The following table contains density of states near the Fermi level and Fermi velocity for 12 crystals that contain tantalum. The values were calculated with FLEUR at the PBE level. No calculation is required for the mean atomic mass, which is determined by the formula.

```
crystal  structure  mean atomic mass (u)  DOS within 0.2 eV of the Fermi level (states/eV per atom)  mean Fermi velocity (×10⁵ m/s)
TaSiGe        I4mm                    94                                                      0.284                            7.56
TaMo2    CdI2 type                   124                                                      0.527                            7.06
TaNbSi2       Amm2                    83                                                      0.387                            6.79
Ta2SiN      P4/mmm                   101                                                      0.527                            6.35
TiTaSi2       Cmmm                    71                                                      0.552                            4.63
TaInSe2      P-6m2                   113                                                      0.435                            4.63
TiTaAl2     I4/mmm                    71                                                      0.614                            4.32
TaNbCN        P3m1                    75                                                      0.521                            3.66
TaCrC2       P-6m2                    64                                                      0.673                            3.52
TaZnN2       P-6m2                    69                                                      0.455                            3.40
TaCo2Ru     P4/mmm                   100                                                      1.055                            3.16
TaGe        I4_1md                   127                                                      0.880                            2.30
```

The highest Fermi velocity in the table is found for TaSiGe (7.56 ×10⁵ m/s), the lowest for TaGe (2.30 ×10⁵ m/s). The Fermi velocity is mostly lower where the density of states near the Fermi level is higher. This tendency is not followed by TiTaSi2 and TaZnN2. Although TiTaSi2 has the higher density of states near the Fermi level (0.552 states/eV per atom against 0.455 states/eV per atom), its Fermi velocity is higher (4.63 ×10⁵ m/s against 3.40 ×10⁵ m/s). For TaMo2 relative to TaInSe2, too, the tendency is not observed. With 0.527 states/eV per atom against 0.435 states/eV per atom, the density of states near the Fermi level of TaMo2 is higher, whereas its Fermi velocity of 7.06 ×10⁵ m/s is higher than the value of 4.63 ×10⁵ m/s found for TaInSe2. The 4 crystals that contain silicon have a mean Fermi velocity of 6.33 ×10⁵ m/s, the others one of 4.01 ×10⁵ m/s. The Fermi velocity is 6.35 ×10⁵ m/s for Ta2SiN and 3.66 ×10⁵ m/s for TaNbCN, a clear difference, even though the density of states near the Fermi level is almost the same (0.527 states/eV per atom and 0.521 states/eV per atom).